Crystals of space group Pmm2: lattice parameter a and static permittivity

We list below the lattice parameter a and static permittivity of 8 crystals of space group Pmm2. None of these numbers is measured: all come from PBEsol calculations run in VASP.

| crystal | a (Å) | static relative permittivity |
|---|---|---|
| KYSO | 3.7260 | 7 |
| RbYSO | 3.7261 | 7 |
| NaYSO | 3.8089 | 7 |
| Mg3CdSeS3 | 4.0793 | 8 |
| Mg3CdTeSeS2 | 4.2259 | 8 |
| NaZn2TlF6 | 4.0575 | 25 |
| Li2TaNbO6 | 3.9132 | 36 |
| BaCaZr2O6 | 4.1401 | 37 |

The 5 crystals that contain sulfur have a mean static permittivity of 7, the others one of 33. In most of the table, the lattice parameter a grows with the static permittivity, so that a higher static permittivity tends to come with a larger lattice parameter a. One exception: Li2TaNbO6 has a higher static permittivity than Mg3CdTeSeS2 (36 against 8), while its lattice parameter a is smaller (3.9132 Å against 4.2259 Å).